For 7 crystals that contain tellurium, the density, minimum direct gap and volume per atom were calculated with r2SCAN+SOC in VASP. The values are given below.

| crystal | density (g/cm³) | minimum direct gap (eV) | volume per atom (Å³) |
|---|---|---|---|
| MgPb4Te3Se2 (I-4m2) | 5.795 | 0.64 | 39.937 |
| CdTe (zinc blende) | 5.648 | 0.89 | 35.282 |
| MgCd4Te3Se2 (I-4m2) | 5.272 | 1.00 | 31.958 |
| ZnTe (zinc blende) | 5.603 | 1.51 | 28.594 |
| MgTe (zinc blende) | 3.739 | 2.84 | 33.733 |
| MgTe (wurtzite) | 3.736 | 2.89 | 33.761 |
| BeTe (zinc blende) | 4.994 | 3.72 | 22.712 |

The minimum direct gap and the density tend to move in opposite directions. ZnTe and MgCd4Te3Se2 run against this. ZnTe has the larger minimum direct gap (1.51 eV against 1.00 eV), but its density, 5.603 g/cm³, is higher than the 5.272 g/cm³ of MgCd4Te3Se2. Minimum direct gap: maximum for BeTe (3.72 eV), minimum for MgPb4Te3Se2 (0.64 eV).